Calculated formation energy, volume per atom and net spin moment per atom for crystals that contain iridium

Here are 12 crystals that contain iridium. The columns show formation energy, volume per atom and net spin moment per atom. These are calculated values. The method is PBE+U, and the program is VASP. One column is not computed: the mean atomic mass. It is taken from the formula.

| crystal | mean atomic mass (u) | formation energy (eV/atom) | volume per atom (Å³) | net moment per atom (μB) |
|---|---|---|---|---|
| La2MnIrO6 (P2_1/c) | 62.1 | -2.738 | 13.16 | 0.40 |
| Sr3Cr2IrO9 (C2/c) | 46.9 | -2.461 | 12.66 | 0.00 |
| Sr3NiIr2O9 (P6_3/mmc) | 56.7 | -2.050 | 13.02 | 0.00 |
| Fe7IrO12 (C2/m) | 38.8 | -1.367 | 10.74 | 1.55 |
| Fe2Ir2O7 (Fd-3m) | 55.3 | -1.276 | 10.80 | 0.73 |
| VAg3IrO5 (P1) | 64.7 | -1.108 | 13.72 | 0.01 |
| Gd2PdIrSi2 (Pmc2_1) | 111.6 | -0.940 | 19.08 | 2.40 |
| Gd6Al16Ir7 (Fm-3m) | 93.8 | -0.817 | 17.62 | 1.51 |
| EuYIr2As4 (Immm) | 115.6 | -0.708 | 19.99 | 0.00 |
| GdGa3Ir2 (Cmcm) | 125.1 | -0.620 | 17.92 | 0.00 |
| Gd3NiIr (C2/m) | 144.5 | -0.517 | 23.94 | 4.44 |
| EuIn2IrSn2 (Cmcm) | 135.2 | -0.421 | 24.69 | 0.00 |

Among these crystals, EuIn2IrSn2 has the largest volume per atom. Fe7IrO12 has the smallest one. A larger volume per atom mostly goes with a higher mean atomic mass. The link is not strict. Not every pair fits. Sr3Cr2IrO9 has the larger volume per atom, 12.66 Å³ compared with 10.80 Å³ for Fe2Ir2O7. Its mean atomic mass, 46.9 u, is lower than the 55.3 u of Fe2Ir2O7. 6 of the crystals contain oxygen. Their mean volume per atom is 12.35 Å³. For the others it is 20.54 Å³.

Calculations like these leave one question open. Can each crystal actually be made? They do not say, and some crystals here are only predicted.